**Calculated mean nearest-neighbour distance, band gap and ionisation energy of films with (110) faces that contain tellurium**

We report the mean nearest-neighbour distance, band gap and ionisation energy of 10 films with (110) faces that contain tellurium, calculated at the PBEsol level with the unnamed plane-wave code.

\begin{tabular}{lrrrrr}
\hline
crystal & crystal structure & film & mean nearest-neighbour distance (Å) & band gap (eV) & ionisation energy (eV) \\
\hline
Mg5Zn5Te6Se4(110) & – & 11 Å, Se at the surface & 2.540 & 1.7 & 5.535 \\
GeSn4Te5(110) & I4 & 13.9 Å & 2.936 & 0.6 & 4.352 \\
ThBaTe4(110) & C2/m & 11.4 Å & 3.060 & 1.2 & 4.836 \\
TiPtSn2Te8(110) & – & 11 Å, Ti at the surface & 2.708 & 0.4 & 5.046 \\
HgZnTe2(110) & I-42d & 6.7 Å & 2.629 & 1.2 & 5.075 \\
HfPtSn2Te8(110) & – & 11 Å, Hf at the surface & 2.746 & 0.3 & 4.907 \\
MgZnTe2(110) & – & 11 Å, Te at the surface & 2.637 & 2.1 & 5.491 \\
MgHgTe2(110) & I-42d & 13.7 Å & 2.763 & 1.3 & 5.364 \\
SrCaTe2(110) & P4/mmm & 19.4 Å & 3.186 & 1.6 & 4.517 \\
Cd2TeS(110) & – & 9 Å, S at the surface & 2.580 & 1.0 & 5.536 \\
\hline
\end{tabular}

Crystals with a higher ionisation energy tend to have a smaller mean nearest-neighbour distance. An exception is MgHgTe2(110), whose ionisation energy of 5.364 eV exceeds that of TiPtSn2Te8(110) (5.046 eV), yet whose mean nearest-neighbour distance (2.763 Å) is larger than that of TiPtSn2Te8(110) (2.708 Å). Crystals that contain magnesium (3 in total) have a mean ionisation energy of 5.463 eV, against 4.896 eV for the others. The highest ionisation energy in the table belongs to Cd2TeS(110) (5.536 eV), the lowest to GeSn4Te5(110) (4.352 eV).